### Calculated elastic constant C12, elastic constant C13, formation energy and Young's modulus for crystals of space group R-3m that contain oxygen

We calculated elastic constant C12, elastic constant C13, formation energy and Young's modulus for 11 crystals of space group R-3m that contain oxygen. The runs used r2SCAN in VASP. Results are in the table.

| crystal | C12 (GPa) | C13 (GPa) | formation energy (eV/atom) | Young's modulus (GPa) |
|---|---|---|---|---|
| Sn2SeO3 | 46.70 | 52.4 | −1.33 | 120.11 |
| CaHgO2 | 38.87 | 56.9 | −1.92 | 44.90 |
| LaAgO2 | 63.75 | 70.2 | −2.43 | 64.23 |
| YAgO2 | 62.59 | 79.2 | −2.54 | 84.72 |
| ScAgO2 | 68.69 | 83.9 | −2.53 | 108.28 |
| AgBiO2 | 63.47 | 86.7 | −0.69 | 53.39 |
| AlCuO2 | 81.43 | 90.6 | −2.34 | 232.24 |
| CuScO2 | 72.61 | 105.6 | −2.62 | 127.18 |
| CoPdO2 | 138.48 | 142.8 | −1.10 | 249.76 |
| CoPtO2 | 167.18 | 158.7 | −1.09 | 302.91 |
| NiO | 147.12 | 162.2 | −1.20 | 263.77 |

The Young's modulus of CoPtO2 is the highest in the set (302.91 GPa). The Young's modulus of CaHgO2 is the lowest (44.90 GPa). In most cases, a higher Young's modulus goes with a higher elastic constant C12.

Sn2SeO3 and LaAgO2 do not fit. With 120.11 GPa against 64.23 GPa, Sn2SeO3 has the higher Young's modulus. Its elastic constant C12, 46.70 GPa, is nonetheless lower than that of LaAgO2, 63.75 GPa. Going down the group, with all else fixed, the Young's modulus drops steadily: ScAgO2 108.28 GPa, YAgO2 84.72 GPa, LaAgO2 64.23 GPa. Grouped by whether they contain silver: mean Young's modulus is 77.66 GPa for the 4 that do and 191.55 GPa for those that do not.